This memo reports c-axis product of resistivity and mean free path and density for 7 crystals of three elements. All values come from PBEsol calculations in the unnamed code.

| crystal | structure | c-axis product of resistivity and mean free path (×10⁻¹⁶ Ω m²) | density (g/cm³) |
|---|---|---|---|
| TiAlIr | I4mm | 13.83 | 10.072 |
| GaCuAg | P3m1 | 9.26 | 9.080 |
| AlWC2 | P3m1 | 12.40 | 7.793 |
| Ti2CuRu | P4mm | 8.63 | 7.684 |
| TaNbSi2 | P-6m2 | 8.22 | 6.721 |
| ScZrN2 | R-3m | 10.30 | 5.950 |
| NaCuSi | P6_3/mmc | 14.80 | 3.246 |

In this set the density does not follow the c-axis product of resistivity and mean free path in any clear way.